# Worked example: volume per atom and bulk modulus of crystals of three elements

In this exercise we work with 10 crystals of three elements, whose volume per atom and bulk modulus were computed at the PBEsol level in VASP.

<table>
<tr><th>crystal</th><th>structure</th><th>volume per atom (Å³)</th><th>bulk modulus (GPa)</th></tr>
<tr><td>Na3TaS4</td><td>P-43m</td><td>40.648</td><td>9</td></tr>
<tr><td>Rb2WCl6</td><td>Fm-3m</td><td>26.485</td><td>15</td></tr>
<tr><td>Ba4TeS3</td><td>Pm-3m</td><td>34.535</td><td>41</td></tr>
<tr><td>MgAs2O6</td><td>C2/m</td><td>12.442</td><td>53</td></tr>
<tr><td>Mg3BeSe4</td><td>P-43m</td><td>23.578</td><td>54</td></tr>
<tr><td>AlIn2As3</td><td>I-4m2</td><td>26.315</td><td>61</td></tr>
<tr><td>LaGaRu</td><td>P4/nmm</td><td>22.066</td><td>66</td></tr>
<tr><td>LaSiGe</td><td>P6_3/mmc</td><td>22.105</td><td>75</td></tr>
<tr><td>AlBP2</td><td>R3m</td><td>15.835</td><td>108</td></tr>
<tr><td>Ga3BN4</td><td>P-43m</td><td>9.759</td><td>224</td></tr>
</table>

Bulk modulus and volume per atom tend to move in opposite directions here, a higher bulk modulus mostly coming with a smaller volume per atom. Compare LaSiGe with MgAs2O6. With 75 GPa against 53 GPa, LaSiGe has the higher bulk modulus, and still its volume per atom is larger: 22.105 Å³ against 12.442 Å³. Of all entries, Ga3BN4 shows the highest bulk modulus (224 GPa), while Na3TaS4 shows the lowest (9 GPa).